Calculated Debye temperature, Poisson's ratio, band gap and longitudinal speed of sound of crystals that contain oxygen

This page collects calculated Debye temperature, Poisson's ratio, band gap and longitudinal speed of sound for 6 crystals that contain oxygen. The calculations used LDA as implemented in CP2K.

| crystal | elastic Debye temperature (K) | Poisson's ratio | band gap (eV) | longitudinal speed of sound (km/s) |
|---|---|---|---|---|
| PbTiO3 (cubic perovskite) | 513 | 0.282 | 1.5 | 6.37 |
| RbBiO3 (cubic perovskite) | 418 | 0.186 | 0.0 | 5.09 |
| ScSbO4 (I4_1/amd) | 411 | 0.382 | 2.2 | 6.52 |
| Ca6Ge2SO (C2/m) | 322 | 0.307 | 0.5 | 5.23 |
| SnO (rock salt) | 263 | 0.387 | 0.0 | 4.54 |
| CdO (wurtzite) | 201 | 0.435 | 0.0 | 4.40 |

The longitudinal speed of sound mostly follows the band gap. A crystal whose band gap is larger usually also has a higher longitudinal speed of sound.

Measured band gaps are usually larger than those from LDA.